Calculated Fermi velocity and density of states near the Fermi level for crystals that contain copper

For each of 6 crystals that contain copper, the following table gives the Fermi velocity and density of states near the Fermi level as calculated with PBE+D3 in CP2K. Structural relaxation had been carried out separately with PBEsol, prior to the calculations reported here.

```
crystal           mean Fermi velocity (×10⁵ m/s)  DOS within 0.2 eV of the Fermi level (states/eV per atom)
LaCu2 (P6/mmm)                               5.6                                                       0.58
Al2CuAg (P3m1)                               8.6                                                       0.27
AlCu (CsCl type)                             9.1                                                       0.32
In2CuAg (P3m1)                               9.2                                                       0.35
CuAgAuSn (P3m1)                              9.3                                                       0.38
AlCu (R-3m)                                  9.8                                                       0.30
```

Of all entries, Al2CuAg has the lowest density of states near the Fermi level at 0.27 states/eV per atom, whereas LaCu2 reaches 0.58 states/eV per atom, the highest density of states near the Fermi level listed. No clear relation between the Fermi velocity and the density of states near the Fermi level is apparent in this table. Splitting the table into the 3 crystals that contain aluminium and the rest gives mean values of density of states near the Fermi level of 0.30 states/eV per atom and 0.44 states/eV per atom, respectively.